### Ionisation energy and mean nearest-neighbour distance in sheets that contain platinum

For this comparison I took 11 sheets that contain platinum and calculated their ionisation energy and mean nearest-neighbour distance with PBE+D3(BJ), using the unnamed plane-wave code.

| crystal | form | ionisation energy (eV) | mean nearest-neighbour distance (Å) |
|---|---|---|---|
| ZrPtSe4 | single layer | 5.0 | 2.58 |
| PtSnSe4 | 3 layers | 5.3 | 2.56 |
| TiPtSnSe6 | single layer | 5.3 | 2.55 |
| PtSe2 | single layer | 5.6 | 2.52 |
| PtSn2Se2S4 | 2 layers | 6.0 | 2.49 |
| PtSnSe2S2 | single layer | 5.4 | 2.48 |
| Pt3Se4S2 | single layer | 5.9 | 2.45 |
| PtSnS4 | 2 layers | 6.1 | 2.43 |
| HfPt2S6 | single layer | 6.0 | 2.42 |
| PtS2 | 2 layers | 5.5 | 2.39 |
| PdPtCl4 | 2 layers | 6.3 | 2.31 |

As a rule of thumb, the mean nearest-neighbour distance and the ionisation energy pull in opposite directions here: where the mean nearest-neighbour distance is larger, the ionisation energy tends to be lower. The rule does not hold for PtSn2Se2S4 compared with PtS2. Its mean nearest-neighbour distance is larger (2.49 Å versus 2.39 Å), but its ionisation energy is higher (6.0 eV versus 5.5 eV). PtSe2 and PtSnSe2S2 also go against the trend. With 2.52 Å, the mean nearest-neighbour distance of PtSe2 is larger than the 2.48 Å of PtSnSe2S2, but its ionisation energy is higher, at 5.6 eV compared with 5.4 eV.